Calculated volume per atom, formation energy and density of crystals of space group Imm2 that contain tin

UPET calculations with PET-MAD-S 1.6 gave the volume per atom, formation energy and density of the 13 crystals of space group Imm2 that contain tin in the table. The mean atomic mass follows directly from each formula and is not an output of the calculations.

```
crystal      volume per atom (Å³)  mean atomic mass (u)  formation energy (eV/atom)  density (g/cm³)
Si4SnC5                     11.38                 29.11                     −0.0604              4.2
SnPb2C3                     17.84                 94.86                      1.1971              8.8
CsRbSnI5Cl                  42.47                111.89                     −1.2908              4.4
Si2GeSn3                    27.77                 80.82                      0.1318              4.8
Hg2SnTeSe2                  26.65                134.24                     −0.2061              8.4
Li3SnC2                     17.00                 27.26                      0.4311              2.7
CuAuSn2                     20.85                124.48                     −0.0543              9.9
CsRbSnI5F                   42.64                110.07                     −1.4619              4.3
Cd2SnTeSe2                  26.03                104.85                     −0.4898              6.7
GeSn5Pb4                    36.56                149.50                      0.1221              6.8
SnPb4TeSeS3                 28.61                125.03                     −0.5789              7.3
Au2SnSe3                    26.95                124.93                     −0.1007              7.7
CsRbSnI5Br                  42.89                116.83                     −1.2595              4.5
```

Sorting by formation energy roughly reverses the order by volume per atom, with smaller volumes per atom mostly among crystals of higher formation energy. An exception: GeSn5Pb4 has a higher formation energy than Cd2SnTeSe2 (0.1221 eV/atom against −0.4898 eV/atom), yet its volume per atom is larger (36.56 Å³ against 26.03 Å³).

A further exception is Si2GeSn3 compared with Si4SnC5. The formation energy of Si2GeSn3 (0.1318 eV/atom) is higher than that of Si4SnC5 (−0.0604 eV/atom), but its volume per atom (27.77 Å³) is larger than that of Si4SnC5 (11.38 Å³). The volume per atom is largest for CsRbSnI5Br (42.89 Å³) and smallest for Si4SnC5 (11.38 Å³). Such calculations cannot tell whether all of these crystals can be prepared. Some of them are known only on paper.